The table lists 9 crystals of space group R-3m with their volume per atom and maximum zone-centre phonon frequency without LO shift, all calculated with PET-OMat-S+D3(BJ) in UPET 0.3.1.

| crystal | volume per atom (Å³) | max. phonon at Γ, no LO shift (cm⁻¹) |
|---|---|---|
| Sb2TeSe2 | 28.19 | 181 |
| NaRuO2 | 10.72 | 491 |
| AgBiO2 | 18.42 | 553 |
| GaInCu2O4 | 12.50 | 711 |
| NiCl2 | 19.37 | 262 |
| BaNb2Bi2O11 | 17.92 | 900 |
| K2BrCl | 33.02 | 152 |
| NaNdS2 | 23.53 | 267 |
| Sb2Te3 | 31.93 | 161 |

The volume per atom and the maximum zone-centre phonon frequency without LO shift tend to run against each other. A larger volume per atom usually comes with a lower maximum zone-centre phonon frequency without LO shift. BaNb2Bi2O11 and NaRuO2 go the other way. Although the volume per atom of BaNb2Bi2O11 is larger (17.92 Å³ versus 10.72 Å³), its maximum zone-centre phonon frequency without LO shift of 900 cm⁻¹ is higher than the 491 cm⁻¹ found for NaRuO2. Taking only the 4 crystals that contain oxygen, the mean volume per atom comes to 14.89 Å³, against 27.21 Å³ for the remaining ones. No crystal here has a volume per atom above that of K2BrCl, which is 33.02 Å³, and none has one below that of NaRuO2, which is 10.72 Å³.